## Results for crystals that contain lead: minimum direct gaps

Using GPAW 26.7.0 and PBE+D3(BJ), we obtained the minimum direct gaps of 15 crystals that contain lead, listed in the table that follows. Structural relaxation was carried out separately, with PBE, ahead of these calculations. The mean atomic mass in the table is not a calculated quantity. It follows directly from the chemical formula.

| crystal | mean atomic mass (u) | minimum direct gap (eV) |
|---|---|---|
| CsPbI3 (P4/mbm) | 144.16 | 1.54 |
| Pb4BiSb3O14 (R-3m) | 73.96 | 1.33 |
| SiGePbN4 (Pm) | 51.99 | 0.54 |
| Au2GePbSe4 (I-4) | 123.71 | 0.66 |
| Cs2ZnPbBr6 (I4/m) | 101.78 | 2.36 |
| Cs2SnPbBr6 (P4/mmm) | 107.12 | 1.06 |
| SrSn2PbO6 (I-42m) | 62.82 | 1.74 |
| Cs2Pb2I3Cl3 (Pmmm) | 116.73 | 1.30 |
| BaPbO3 (Imma) | 78.51 | 0.25 |
| SnPbO3 (R32) | 74.78 | 1.43 |
| Cs2PbCl6 (Fm-3m) | 76.19 | 1.43 |
| Ag2GePbSe4 (I-4) | 101.43 | 1.01 |
| Mg2Pb2TeSe3 (P3m1) | 103.44 | 1.79 |
| PbGeO3 (R32) | 65.57 | 0.97 |
| ZnSn2PbO6 (Cm) | 60.60 | 2.05 |

In this table, the minimum direct gap shows no clear dependence on the mean atomic mass. Of the crystals listed, 4 contain germanium. Their minimum direct gap averages 0.80 eV, against 1.48 eV for the remaining ones. The minimum direct gap is largest for Cs2ZnPbBr6 (2.36 eV) and smallest for BaPbO3 (0.25 eV). Whether all of these crystals can actually be made is not something these calculations can answer, and some of them are purely hypothetical.